Calculations with AM05 in SIESTA provided the minimum direct gap, effective hole mass and effective electron mass of the 8 crystals that contain silicon listed here. All calculations start from structures relaxed with r2SCAN. The mean atomic mass is not a calculated result but follows directly from the formula.

| crystal | structure | mean atomic mass (u) | minimum direct gap (eV) | hole mass (mₑ) | electron mass (mₑ) |
|---|---|---|---|---|---|
| ZrSi2GeO8 | P3m1 | 29 | 4.60 | 1.9 | 0.88 |
| TiSi2GeO8 | P3m1 | 25 | 4.56 | 1.8 | 4.03 |
| HfSi2GeO8 | P3m1 | 36 | 4.56 | 1.9 | 0.79 |
| HfSi3O8 | C2/m | 33 | 3.33 | 1.5 | 0.86 |
| SnSiO4 | P2_1 | 35 | 2.59 | 4.5 | 0.56 |
| Ti2Pt2SiGe | R3m | 98 | 1.21 | 0.7 | 0.55 |
| HfTi2SiC4 | P3m1 | 44 | 0.96 | 1.3 | 0.63 |
| Si2GePbO8 | P3m1 | 39 | 0.72 | 2.1 | 0.55 |

The series TiSi2GeO8 4.03 mₑ, ZrSi2GeO8 0.88 mₑ, HfSi2GeO8 0.79 mₑ differs in one element only, taken down its group, and the effective electron mass decreases throughout. In general, the mean atomic mass is lower where the effective electron mass is larger. The tendency fails for HfSi2GeO8 and SnSiO4. Although HfSi2GeO8 has the larger effective electron mass, 0.79 mₑ against 0.56 mₑ, its mean atomic mass of 36 u is higher than the 35 u of SnSiO4. Crystals that contain titanium, 3 in this table, reach a mean effective electron mass of 1.74 mₑ. The remaining crystals have a mean of 0.73 mₑ.